Calculated volume per atom and density for 11 crystals of space group P6_3/mmc. Method SevenNet-0, program SevenNet. The mean atomic mass column comes from the formula, not from the calculations.

```
crystal	volume per atom (Å³)	mean atomic mass (u)	density (g/cm³)
TaRu3	14.9	121	13.466
TaNi3	12.3	89	12.098
NbCo2	12.8	70	9.105
Co	10.9	59	9.000
Cd2Bi	27.2	145	8.831
GaMo2C	13.5	68	8.388
Mn3Ge	12.1	59	8.151
YGa3	19.7	75	6.279
LaF3	14.0	49	5.795
NaNbO2	11.3	37	5.444
C	5.7	12	3.484
```

The largest volume per atom belongs to Cd2Bi (27.2 Å³) and the smallest to C (5.7 Å³). Crystals with a higher mean atomic mass mostly have a larger volume per atom as well. Counterexample: mean atomic mass of TaNi3 is higher than that of LaF3 (89 u, 49 u), yet the volume per atom of TaNi3 is smaller (12.3 Å³, 14.0 Å³).